Distance to the site's neighbours, substitution energy and change in volume per atom of gallium-doped crystals from calculation

Here you find 9 gallium-doped crystals with their distance to the site's neighbours, substitution energy and change in volume per atom, each calculated with PET-OMAD-S in UPET.

```
crystal    crystal structure                                                               defect  mean distance to neighbours (Å)  substitution energy (eV)  change in volume (%)
ZnCu2GeS4                I-4                                           Ga-doped, cell of 32 atoms                             2.31                       0.6                  0.40
Si4Ge                   R-3m                                           Ga-doped, cell of 30 atoms                             2.37                       0.3                  0.19
Si9Ge                     Cm                                           Ga-doped, cell of 30 atoms                             2.37                       0.3                  0.53
CdHg3Se4               P-42m  Ga-doped, −0.5% biaxial strain in the (001) plane, cell of 32 atoms                             2.46                      -0.8                 -0.68
Cd2AsP3                   C2                                           Ga-doped, cell of 24 atoms                             2.50                       0.3                 -1.80
HgPt2Se3               P-3m1                                           Ga-doped, cell of 36 atoms                             2.53                       0.4                  0.65
In3SbAs2                  Cm                                           Ga-doped, cell of 24 atoms                             2.58                      -0.1                 -1.68
TiVSiGe                   Pm  Ga-doped, −0.8% biaxial strain in the (010) plane, cell of 24 atoms                             2.74                       0.0                  0.12
LiSb                  P4/mmm                                           Ga-doped, cell of 32 atoms                             3.13                       1.3                  0.85
```

As the substitution energy rises, the change in volume per atom tends to rise too. Ga-doped Cd2AsP3 does not fit this tendency: its substitution energy is higher than that of Ga-doped CdHg3Se4 (0.3 eV against -0.8 eV), yet its change in volume per atom is smaller, -1.80 % against -0.68 %. The substitution energy is highest for Ga-doped LiSb, at 1.3 eV, and lowest for Ga-doped CdHg3Se4, at -0.8 eV.